The volume per atom, formation energy, shear modulus and maximum zone-centre phonon frequency without LO shift of crystals that contain phosphorus

The 8 crystals that contain phosphorus in the table below are compared by their volume per atom, formation energy, shear modulus and maximum zone-centre phonon frequency without LO shift. Every entry is a calculated value, obtained with SevenNet-0 as implemented in SevenNet 0.13.0.

| crystal | volume per atom (Å³) | formation energy (eV/atom) | shear modulus (GPa) | max. phonon at Γ, no LO shift (cm⁻¹) |
|---|---|---|---|---|
| Al4SbPN2 (P3m1) | 15.88 | −0.574 | 22 | 652 |
| Y2TaP3O (Immm) | 20.26 | −1.415 | 36 | 556 |
| In6PN5 (Cm) | 17.58 | 0.106 | 33 | 471 |
| Ga2In2SbP3 (Pm) | 25.34 | −0.224 | 20 | 323 |
| TaNbP2 (Imm2) | 16.07 | −0.925 | 71 | 317 |
| In7Sb2P5 (R3m) | 29.10 | −0.155 | 16 | 311 |
| In8As5P3 (Pm) | 28.23 | −0.222 | 20 | 303 |
| In4SbP3 (Amm2) | 28.85 | −0.150 | 17 | 284 |

Of all the entries, TaNbP2 shows the highest shear modulus and In7Sb2P5 the lowest: 71 GPa against 16 GPa. As a rule, though not without exceptions, the volume per atom falls as the shear modulus rises. The trend fails for Y2TaP3O against Al4SbPN2: Y2TaP3O leads in shear modulus (36 GPa against 22 GPa), but its volume per atom is larger (20.26 Å³ against 15.88 Å³). Separating out the 5 crystals that contain indium gives an average shear modulus of 21 GPa for this group and 43 GPa for all others.